# Formation energy and c-axis product of resistivity and mean free path of crystals of space group P-6m2

Listed below are 11 crystals of space group P-6m2 together with their formation energy and c-axis product of resistivity and mean free path. All values were calculated with PBEsol using VASP 6.6.1.

| crystal | formation energy (eV/atom) | c-axis product of resistivity and mean free path (×10⁻¹⁶ Ω m²) |
|---|---|---|
| FeCo2Pt | 0.07 | 12.407 |
| Pd3Pt | 0.03 | 6.726 |
| Au2SnBi | -0.12 | 12.722 |
| CoNiRu2 | 0.14 | 9.486 |
| InCu2Sb | -0.04 | 14.514 |
| In2CuAg | 0.09 | 10.284 |
| AlRu5 | -0.11 | 22.641 |
| CoNiPd2 | 0.10 | 7.794 |
| Al2CuAg | -0.08 | 11.242 |
| Ni2SnBi | -0.18 | 15.900 |
| Co2NiRu | 0.12 | 6.756 |

A tendency can be seen for the formation energy to be lower in crystals whose c-axis product of resistivity and mean free path is larger. CoNiRu2 and Pd3Pt go against this. Although the c-axis product of resistivity and mean free path of CoNiRu2 (9.486 ×10⁻¹⁶ Ω m²) is larger than that of Pd3Pt (6.726 ×10⁻¹⁶ Ω m²), a higher formation energy is obtained for CoNiRu2: 0.14 eV/atom against 0.03 eV/atom. Averaged over the 4 crystals that contain cobalt, the formation energy is 0.11 eV/atom. For the remaining crystals, the average is -0.06 eV/atom.